The table lists the elastic constant C11, lattice parameter a and formation energy of 6 crystals of the CsCl type that contain platinum, calculated with PET-OMat-S in UPET 0.3.1.

| crystal | C11 (GPa) | a (Å) | formation energy (eV/atom) |
|---|---|---|---|
| CoPt | 90.32 | 3.00 | 0.0718 |
| FePt | 72.15 | 3.05 | -0.0609 |
| PtSi | 169.80 | 3.07 | -0.2128 |
| TiPt | 158.85 | 3.18 | -0.7953 |
| ZrPt | 163.36 | 3.36 | -0.9353 |
| AlPt | 191.48 | 3.09 | -0.9385 |

Among these crystals, the formation energy is highest for CoPt and lowest for AlPt, at 0.0718 eV/atom and -0.9385 eV/atom respectively. The formation energy and the lattice parameter a broadly move in opposite directions: where the formation energy is higher, the lattice parameter a is mostly smaller. TiPt and AlPt go against this tendency. The formation energy of TiPt is higher (-0.7953 eV/atom against -0.9385 eV/atom), while its lattice parameter a is larger: 3.18 Å against 3.09 Å.